Calculated maximum zone-centre phonon frequency without LO shift and minimum optical phonon frequency of crystals that contain silicon

The table below lists the maximum zone-centre phonon frequency without LO shift and minimum optical phonon frequency of 8 crystals that contain silicon, all calculated with PBEsol in VASP.

| crystal | structure | max. phonon at Γ, no LO shift (cm⁻¹) | min. optical phonon at Γ (cm⁻¹) |
|---|---|---|---|
| HfSi2C3 | P6_3mc | 869 | −36.36 |
| Cd4SiGeO8 | P3m1 | 880 | 19.73 |
| SiGe3 | P-6m2 | 452 | 43.96 |
| Si3C | P-3m1 | 734 | 90.80 |
| BaSrSi | half-Heusler | 168 | 97.24 |
| ZrTiSi2 | Pmc2_1 | 439 | 144.43 |
| Si2C | Imm2 | 747 | 185.13 |
| SiC7 | P-43m | 1221 | 521.81 |

The maximum zone-centre phonon frequency without LO shift ranges from 168 cm⁻¹ for BaSrSi up to 1221 cm⁻¹ for SiC7. In this table there is no clear relationship between the maximum zone-centre phonon frequency without LO shift and the minimum optical phonon frequency. The 4 crystals that contain carbon have a mean maximum zone-centre phonon frequency without LO shift of 893 cm⁻¹, whereas the others have a mean of 485 cm⁻¹. Where the table gives a negative phonon frequency, this is to be understood as an imaginary one, and it implies that the crystal is not stable in the structure shown.